### Calculated Fermi velocity, density of states near the Fermi level and lattice parameter a of crystals of the Cu3Au type

Using SIESTA at the revPBE level, we calculated the Fermi velocity, density of states near the Fermi level and lattice parameter a of 7 crystals of the Cu3Au type. The results are tabulated below.

| crystal | mean Fermi velocity (×10⁵ m/s) | DOS within 0.2 eV of the Fermi level (states/eV per atom) | a (Å) |
|---|---|---|---|
| ScAl3 | 6.912 | 0.345 | 4.13 |
| RuW3 | 5.618 | 0.998 | 3.99 |
| NiW3 | 5.070 | 0.815 | 3.93 |
| ZrIr3 | 4.935 | 0.726 | 3.99 |
| FePt3 | 3.216 | 0.989 | 3.93 |
| FePd3 | 3.208 | 0.756 | 3.91 |
| FeNi3 | 3.104 | 0.732 | 3.57 |

On the whole, the Fermi velocity tends to rise with the lattice parameter a. Compare ZrIr3 with NiW3: the former has the larger lattice parameter a, at 3.99 Å against 3.93 Å, but its Fermi velocity of 4.935 ×10⁵ m/s is lower than the 5.070 ×10⁵ m/s of NiW3.